### Table of band gap and bulk modulus for crystals of space group C2

For this table I ran the unnamed code with PBE on 11 crystals of space group C2 and took their band gap and bulk modulus from the output.

| crystal | band gap (eV) | bulk modulus (GPa) |
|---|---|---|
| MgHfSi2O7 | 4.856 | 141.43 |
| YScSi2O7 | 4.642 | 143.47 |
| LuScSi2O7 | 4.640 | 149.40 |
| Hf3GeO8 | 4.454 | 82.85 |
| ScGaSi2O7 | 4.028 | 160.48 |
| Si2SnO6 | 3.266 | 29.21 |
| Zr2HfTiSi4O16 | 2.429 | 215.99 |
| YSc4InN6 | 0.763 | 181.71 |
| YSc4GaN6 | 0.531 | 185.10 |
| YSc4AlN6 | 0.306 | 191.30 |
| Ta4AsP3 | 0.000 | 197.29 |

As far as I can see, band gap tends to drop as bulk modulus rises in this set. Compare YScSi2O7 with Si2SnO6. The bulk modulus of YScSi2O7 is 143.47 GPa, that of Si2SnO6 29.21 GPa, but the band gap of YScSi2O7, 4.642 eV, is larger than that of Si2SnO6, 3.266 eV. Zr2HfTiSi4O16 and YSc4GaN6 likewise do not fit. Although the bulk modulus of Zr2HfTiSi4O16 is higher (215.99 GPa versus 185.10 GPa), Zr2HfTiSi4O16 has a band gap of 2.429 eV, which is larger than the 0.531 eV I got for YSc4GaN6. Among the 7 crystals that contain oxygen, the mean bulk modulus is 131.83 GPa, compared with 188.85 GPa for the remaining ones. The series YSc4AlN6 191.30 GPa, YSc4GaN6 185.10 GPa, YSc4InN6 181.71 GPa shows the bulk modulus dropping steadily as the element moves down the group. The bulk modulus ranges from 29.21 GPa for Si2SnO6 up to 215.99 GPa for Zr2HfTiSi4O16.